**Calculated lattice parameter c, mean nearest-neighbour distance and formation energy of crystals of space group I4_1/amd that contain nitrogen**

For this exercise we took 6 crystals of space group I4_1/amd that contain nitrogen and calculated their lattice parameter c, mean nearest-neighbour distance and formation energy with PBEsol, using the unnamed code. The results are in the table.

\begin{tabular}{lrrr}
\hline
crystal & c (Å) & mean nearest-neighbour distance (Å) & formation energy (eV/atom) \\
\hline
CaHfN2 & 9.45 & 2.214 & -1.60 \\
MgHfN2 & 9.10 & 2.190 & -1.55 \\
Ti2N & 8.77 & 2.030 & -1.45 \\
Sc2N & 9.46 & 2.203 & -1.36 \\
HfCdN2 & 9.92 & 2.208 & -0.80 \\
HfCuN2 & 10.21 & 2.120 & -0.75 \\
\hline
\end{tabular}

The formation energy and the lattice parameter c tended to move together. Crystals whose formation energy was higher mostly had a lattice parameter c that was larger. The trend did not hold for every pair. Ti2N had the higher formation energy (-1.45 eV/atom against -1.60 eV/atom), yet its lattice parameter c (8.77 Å) was smaller than that of CaHfN2 (9.45 Å). Looking down the lattice parameter c column, we found the largest value for HfCuN2 (10.21 Å) and the smallest for Ti2N (8.77 Å).